Here I collect 8 crystals that contain bismuth together with their band gap, volume per atom, minimum optical phonon frequency and formation energy. All values come from my own AM05 calculations in SIESTA 5.4.2.

| crystal | band gap (eV) | volume per atom (Å³) | min. optical phonon at Γ (cm⁻¹) | formation energy (eV/atom) |
|---|---|---|---|---|
| MgBi2O6 (C2/m) | 0.00 | 14.18 | −72.8 | −0.96 |
| KCaZrBiO6 (F-43m) | 1.05 | 14.34 | −200.7 | −2.20 |
| CoBi (NiAs type) | 0.00 | 18.30 | 111.2 | 0.34 |
| Li2HgBi (F-43m) | 0.00 | 21.96 | 68.7 | −0.27 |
| SrCuBiS3 (Cmcm) | 1.56 | 22.32 | 43.5 | −0.95 |
| NaBiSeS (R3m) | 1.32 | 25.66 | 88.6 | −0.78 |
| MgSn2Bi2 (R-3m) | 0.00 | 29.85 | 52.2 | −0.01 |
| TlBiTeSe (C2/m) | 0.35 | 32.22 | 37.2 | −0.38 |

- Broadly, I see formation energy and minimum optical phonon frequency rising and falling together here, in the sense that a higher formation energy tends to come with a higher minimum optical phonon frequency.
- I would point to MgSn2Bi2 and NaBiSeS as a case that goes against this. Although MgSn2Bi2 has the higher formation energy (−0.01 eV/atom, compared with −0.78 eV/atom), its minimum optical phonon frequency (52.2 cm⁻¹) is lower than that of NaBiSeS (88.6 cm⁻¹).
- The minimum optical phonon frequency ranges from −200.7 cm⁻¹ for KCaZrBiO6 up to 111.2 cm⁻¹ for CoBi.

I follow the usual convention here and print imaginary phonon frequencies with a minus sign. Whenever one appears, the structure in this form is not stable.